**Densities of states near the Fermi level of crystals that contain gallium, calculated values**

The following table reports calculated densities of states near the Fermi level for 20 crystals that contain gallium. The calculations were made with revPBE, and FLEUR MaX-R8.1 was used throughout. Structural relaxation preceded these calculations and was carried out with PBEsol. The values of mean atomic mass are taken from the formula of each crystal and were not calculated.

| crystal | structure | mean atomic mass (u) | DOS within 0.2 eV of the Fermi level (states/eV per atom) |
|---|---|---|---|
| MgGaAgPt | F-43m | 99.24 | 0.310 |
| MnGaCo2 | Heusler | 60.63 | 0.535 |
| GaNi3 | Cu3Au type | 61.45 | 0.950 |
| Ti4AlGaC2 | P-6m2 | 39.02 | 0.339 |
| Mn3GaN | Pm-3m | 49.71 | 0.661 |
| TiGa2Ag | P4/mmm | 73.80 | 0.440 |
| Hf4AlGaC2 | P-6m2 | 104.34 | 0.294 |
| Ga2AsN | P3m1 | 57.09 | 0.135 |
| Ga2Ag | I4/mmm | 82.44 | 0.398 |
| GaInBiP | Pmm2 | 106.12 | 0.096 |
| Ga2NiPt | P4/mmm | 98.30 | 0.455 |
| Li3Ga2 | R-3m | 32.05 | 0.184 |
| Ga2Au | antifluorite | 112.14 | 0.306 |
| GaIn3P4 | Cmmm | 67.26 | 0.517 |
| Mn3Ga | I4/mmm | 58.63 | 0.802 |
| GaAu3 | Cu3Au type | 165.16 | 0.363 |
| GaIn3S4 | Cmmm | 67.80 | 0.340 |
| GaInSb2 | Cm | 107.02 | 0.403 |
| NbGa3 | I4/mmm | 75.52 | 0.156 |
| GaIn3Se4 | Cmmm | 91.26 | 0.383 |

The values of the density of states near the Fermi level and those of the mean atomic mass vary independently of one another, as far as this table shows. The density of states near the Fermi level ranges from 0.096 states/eV per atom for GaInBiP to 0.950 states/eV per atom for GaNi3.

These calculations leave open whether every crystal listed can be synthesised. Several of them exist only on paper.